This table lists the maximum atomic spin moments of 9 crystals that contain cadmium, calculated with revTPSS in VASP. Before the present calculations, each structure was relaxed with PBE. The column of mean atomic mass is computed from composition, not from the calculations.

| crystal | structure | mean atomic mass (u) | max. spin moment of an atom (μB) |
|---|---|---|---|
| CdCo2Hg | Heusler | 107.72 | 1.50 |
| Cd2CoTeO6 | Fm-3m | 50.73 | 2.61 |
| CdCoO2 | P4/mmm | 50.84 | 2.62 |
| CdFe2Hg | Heusler | 106.17 | 2.83 |
| Cr2CdS4 | spinel | 49.23 | 2.97 |
| Mn2ZnCd | P4/mmm | 71.92 | 3.35 |
| MnCd | CsCl type | 83.67 | 3.80 |
| Mn2CdHg | Heusler | 105.72 | 3.83 |
| MnCd5Te4Se2 | Cm | 107.11 | 4.33 |

The values of the maximum atomic spin moment and of the mean atomic mass appear unrelated across these crystals.